Calculated values (PBE+D4, CP2K 2026.2) of the lattice parameter a and formation energy are tabulated for 11 crystals of space group P3m1.

| crystal | a (Å) | formation energy (eV/atom) |
|---|---|---|
| GaInSeS | 3.817 | -0.5790 |
| LiGaSeS | 3.879 | -0.6848 |
| In2Se2S | 3.923 | -0.5506 |
| Al3SbP2 | 4.014 | -0.3616 |
| GaIn2P3 | 4.065 | -0.2567 |
| SrZnAlSi2 | 4.119 | -0.1583 |
| GaIn2As3 | 4.226 | -0.1849 |
| AlGa2Sb3 | 4.332 | -0.0926 |
| ZnCdTe2 | 4.456 | -0.3750 |
| Cd5HgTe4Se2 | 4.525 | -0.3511 |
| GaIn2Sb3 | 4.542 | -0.0427 |

Of all entries, the lattice parameter a is largest for GaIn2Sb3, at 4.542 Å, and smallest for GaInSeS, at 3.817 Å. The lattice parameter a and the formation energy tend to increase together. Against the tendency, the formation energy of ZnCdTe2 is lower than that of GaIn2P3 (-0.3750 eV/atom against -0.2567 eV/atom), although ZnCdTe2 has the larger lattice parameter a (4.456 Å against 4.065 Å). Cd5HgTe4Se2 and SrZnAlSi2 likewise depart from the tendency. The lattice parameter a of Cd5HgTe4Se2 is larger (4.525 Å against 4.119 Å), but its formation energy, at -0.3511 eV/atom, is lower than the -0.1583 eV/atom of SrZnAlSi2. These results do not establish that every crystal listed can be made. Some have been described only on paper.